**Density and lattice parameter a of crystals of the Cu3Au type that contain molybdenum**

Using VASP with PBE, we computed the density and lattice parameter a of 7 crystals of the Cu3Au type that contain molybdenum, and the table reports the results. The mean atomic mass in the table is not a result of the calculations but follows directly from the formula.

```
crystal	mean atomic mass (u)	density (g/cm³)	a (Å)
MoBr3	84	6.27	4.463
Mo3Te	104	10.10	4.087
MoH3	25	6.68	2.909
Pr3Mo	130	7.45	4.871
SrMo3	94	7.92	4.286
WMo3	118	12.04	4.022
Na3Mo	41	2.78	4.620
```

The density ranges from 2.78 g/cm³ for Na3Mo to 12.04 g/cm³ for WMo3. A higher mean atomic mass is mostly accompanied by a higher density in this set, though not in every case. An example that departs from the trend is Pr3Mo. Its mean atomic mass of 130 u lies above the 104 u of Mo3Te, yet its density is lower: 7.45 g/cm³ against 10.10 g/cm³. Density is the mean atomic mass divided by the volume per atom. Compared with Mo3Te, Pr3Mo has the heavier atoms but also the larger volume per atom, 28.9 Å³ against 17.1 Å³. The larger volume is what makes Pr3Mo the less dense crystal.

The volumes calculated with PBE usually exceed the measured ones slightly. The densities are correspondingly slightly too low.